Using UPET 0.3.1 with PET-MAD-S 1.6, Young's modulus and bulk modulus were computed for 16 crystals of three elements, and these values make up the table below. Unlike the other columns, the mean atomic mass comes from the chemical formula, not from the calculations.

| crystal | Young's modulus (GPa) | bulk modulus (GPa) | mean atomic mass (u) |
|---|---|---|---|
| GeSnPb4 (P3m1) | 38.5 | 37.58 | 170.02 |
| Hf3W3Sb2 (R32) | 201.8 | 172.15 | 166.31 |
| KNa3Au8 (P3m1) | 67.6 | 70.54 | 140.32 |
| Ta2SiC (Pmm2) | 219.9 | 205.81 | 100.50 |
| La4SbP3 (Pm-3m) | 103.3 | 58.78 | 96.29 |
| HfTaV4 (R-3m) | 129.7 | 135.28 | 93.87 |
| MoTeS (F-43m) | 33.0 | 51.61 | 85.20 |
| Cd2PCl (P3m1) | 23.2 | 33.44 | 72.81 |
| WMo3N4 (Cmce) | 417.2 | 305.17 | 65.96 |
| GaAlAs2 (P4/mmm) | 107.0 | 84.38 | 61.64 |
| Al3SbAs2 (P2/m) | 100.8 | 77.14 | 58.76 |
| Mg3SbAs (P2/m) | 50.6 | 48.87 | 53.92 |
| Sc3In5N8 (Cmm2) | 136.4 | 135.96 | 51.31 |
| Zr2TiN3 (P2/m) | 342.6 | 224.52 | 45.39 |
| Si14GePb (P-42m) | 121.6 | 79.75 | 42.06 |
| Al3AsP2 (Cm) | 112.0 | 75.04 | 36.30 |

As a rule, though not without exceptions, a higher Young's modulus goes together with a higher bulk modulus in this table. GeSnPb4 runs against this trend. Its Young's modulus is higher than that of MoTeS (38.5 GPa against 33.0 GPa), yet its bulk modulus is lower (37.58 GPa against 51.61 GPa). Splitting the table helps. For the 3 crystals that contain nitrogen, the mean Young's modulus is 298.7 GPa, and for the remaining ones it is 100.7 GPa.